Silicon vacancies and their calculated defect formation energy, maximum shift of a host atom and outward shift of the neighbours

This brief covers 13 silicon vacancies. Their defect formation energy, maximum shift of a host atom and outward shift of the neighbours, as listed in the table, were calculated with PBEsol in the unnamed code.

| crystal | crystal structure | defect | defect formation energy (eV) | max. shift of a host atom (Å) | mean outward shift of neighbours (Å) |
|---|---|---|---|---|---|
| Si5Ge7 | C2 | Si vacancy (next to 4 Ge), cell of 35 atoms | 2.635 | 0.55 | -0.36 |
| Si11Ge3 | Cm | Si vacancy (site 10 of 11), cell of 55 atoms | 3.389 | 0.49 | -0.33 |
| Si | Cmcm | Si vacancy (site 1 of 3), cell of 59 atoms | 3.567 | 0.44 | -0.25 |
| Si2Ge | P3m1 | Si vacancy (site 8 of 8), cell of 47 atoms | 2.299 | 0.38 | -0.15 |
| CaSi2 | R-3m | Si vacancy, −1.2% biaxial strain in the (0001) plane, cell of 47 atoms | 2.522 | 0.12 | -0.12 |
| WSi2 | P6_222 | Si vacancy, cell of 26 atoms | 0.768 | 0.19 | -0.04 |
| ZrTi3Si8 | Cm | Si vacancy (site 4 of 6), cell of 23 atoms | 1.747 | 0.12 | -0.01 |
| CoNiSi4 | C2/m | Si vacancy (site 2 of 4), cell of 35 atoms | 2.442 | 0.05 | -0.01 |
| CoNiPtSi3 | R3m | Si vacancy (next to 1 Co, 3 Ni, 3 Pt and 3 Si), cell of 23 atoms | 2.429 | 0.09 | 0.00 |
| Co3NiSi8 | Cmmm | Si vacancy (next to 3 Co and 1 Ni), cell of 23 atoms | 2.718 | 0.03 | 0.00 |
| CoNi2Si6 | Immm | Si vacancy (next to 2 Co and 2 Ni), cell of 35 atoms | 2.051 | 0.04 | 0.00 |
| V3Si | Pm-3n | Si vacancy, cell of 31 atoms | 5.272 | 0.03 | 0.03 |
| SrAuSi3 | I4mm | Si vacancy (4-fold site), +0.75% biaxial strain in the (001) plane, cell of 24 atoms | 0.749 | 0.09 | 0.08 |

In terms of outward shift of the neighbours, the Si vacancy in SrAuSi3 (0.08 Å) and the Si vacancy in Si5Ge7 (-0.36 Å) mark the two ends of the range. The table shows outward shift of the neighbours and maximum shift of a host atom moving in opposite directions: where the outward shift of the neighbours is larger, the maximum shift of a host atom is mostly smaller. The tendency does not hold for the Si vacancy in SrAuSi3 compared with the Si vacancy in Co3NiSi8. Although the outward shift of the neighbours of the Si vacancy in SrAuSi3 is larger, 0.08 Å as opposed to 0.00 Å, its maximum shift of a host atom of 0.09 Å is larger than the 0.03 Å of the Si vacancy in Co3NiSi8. Of the crystals listed, 3 contain germanium. Their mean outward shift of the neighbours is -0.28 Å, while that of the others is -0.03 Å.

Only neutral defects are treated here, and the energies assume exchange of atoms with the pure elements.